Calculated values of minimum direct gap and ionisation energy follow for 20 films that contain indium. Method: HSE06. Program: VASP 6.6.1. Geometries come from an earlier relaxation with r2SCAN.

```
crystal           crystal structure    film  minimum direct gap (eV)  ionisation energy (eV)
TaInO4(010)                    P2/c  11.6 Å                    4.849                   8.087
Na3In2CoO6(010)                C2/m   9.4 Å                    2.929                   5.596
InAgSe2(110)                  I-42d   4.3 Å                    2.890                   6.517
AlInP2(100)                  Pmn2_1   8.0 Å                    2.806                   6.089
GaInP2(11-20)                  P3m1   4.0 Å                    2.738                   6.103
GaIn3Te2Se2(100)                 C2   4.1 Å                    2.280                   5.721
Al2InSbAs2(100)                Imm2   4.2 Å                    2.239                   5.587
In2SbAs(11-20)                 P3m1   4.4 Å                    2.194                   5.547
Sc4InN5(010)                   Immm   4.5 Å                    2.190                   4.370
GaIn3Sb2As2(010)                 Cm   4.4 Å                    2.154                   5.354
Al2In2P3N(11-20)               P3m1   7.7 Å                    1.933                   5.849
CuInS2(110)                   I-42d   7.8 Å                    1.750                   5.820
In3SbAsP(010)                    Cm   8.7 Å                    1.629                   5.266
In3P2N(11-20)                  P3m1   5.9 Å                    1.588                   5.587
In2AsP(11-20)                   R3m   6.3 Å                    1.477                   5.434
InAs(110)               zinc blende   6.5 Å                    1.475                   5.288
In5Sb3As2(11-20)                R3m   9.0 Å                    1.325                   5.060
In3Sb2As(010)                  Imm2   6.8 Å                    1.283                   5.146
AlIn2Sb3(100)                 I-4m2   6.8 Å                    1.194                   5.055
InSb(110)               zinc blende  13.8 Å                    1.098                   4.891
```

- Of the crystals listed, TaInO4(010) has the highest ionisation energy (8.087 eV). The lowest belongs to Sc4InN5(010) (4.370 eV).
- Crystals with a larger minimum direct gap mostly have a higher ionisation energy as well.
- One exception: Sc4InN5(010) has a larger minimum direct gap than In2AsP(11-20), 2.190 eV against 1.477 eV, but a lower ionisation energy, 4.370 eV against 5.434 eV.